# Band gaps of crystals of space group Pm that contain phosphorus

Below are band gaps for 11 crystals of space group Pm that contain phosphorus. The values were computed with r2SCAN, using GPAW 26.7.0. Before these calculations, all structures had been relaxed with PBEsol. The mean atomic mass is not a calculated result. It follows from the formula.

\begin{tabular}{lrr}
\hline
crystal & mean atomic mass (u) & band gap (eV) \\
\hline
Li8Ga2Au4AsP & 68.0 & 0.00 \\
Al2Ga2Sb3P & 73.7 & 0.34 \\
AlGa7Sb2As5P & 72.8 & 0.49 \\
AlGaIn5BP8 & 58.1 & 0.72 \\
Al2Ga2SbP3 & 51.0 & 0.93 \\
AlGa7As5P3 & 61.4 & 1.53 \\
Al2Ga2AsP3 & 45.2 & 1.60 \\
AlGa4In3P8 & 56.1 & 1.64 \\
Al3Ga4InP8 & 45.2 & 1.86 \\
AlGa5P6 & 46.8 & 1.89 \\
Al5GaP6 & 32.5 & 1.92 \\
\hline
\end{tabular}

In most cases, the larger the band gap, the lower the mean atomic mass. AlGa5P6 and Al2Ga2AsP3 depart from this. The band gap of AlGa5P6 is larger (1.89 eV against 1.60 eV), but its mean atomic mass is higher (46.8 u against 45.2 u).

Of the crystals listed, 3 contain antimony. Their mean band gap is 0.59 eV, against 1.40 eV for the others. The band gap of Al5GaP6, 1.92 eV, is the largest in the table. That of Li8Ga2Au4AsP, 0.00 eV, is the smallest. These calculations do not show whether all of these crystals can be made. Some exist only on paper.